### The ionisation energy, minimum direct gap and electron affinity of films that contain cadmium

We calculated the ionisation energy, minimum direct gap and electron affinity of 7 films that contain cadmium with r2SCAN+rVV10 in the unnamed plane-wave code. The table reports the results. The crystal structures had been relaxed beforehand with a different method, r2SCAN.

```
crystal               crystal structure    film  ionisation energy (eV)  minimum direct gap (eV)  electron affinity (eV)
CdPbAsP(010)                         Cc  12.9 Å                   5.134                    0.393                     4.7
ZnCd2Hg3Te3S3(010)                   Cm  13.0 Å                   5.544                    0.823                     4.7
Zn2CdHg3Se3S3(10-10)               P31m  12.4 Å                   5.942                    1.297                     4.6
Cd2Hg3Te3Se2(010)                    Cm   9.2 Å                   5.456                    1.156                     4.3
CdHg2Te2Se(11-20)                  P3m1   6.9 Å                   5.326                    1.242                     4.1
CdHClO(11-20)                    P6_3mc   7.3 Å                   7.448                    3.567                     3.9
Zn2Cd2HgS5(11-20)                   R3m   4.0 Å                   6.180                    2.432                     3.7
```

The ionisation energy and the minimum direct gap mostly rise together in this table. One exception is ZnCd2Hg3Te3S3(010). Its ionisation energy of 5.544 eV exceeds the 5.326 eV of CdHg2Te2Se(11-20), but its minimum direct gap (0.823 eV) is smaller than that of CdHg2Te2Se(11-20) (1.242 eV). The minimum direct gap is largest for CdHClO(11-20) (3.567 eV). It is smallest for CdPbAsP(010) (0.393 eV).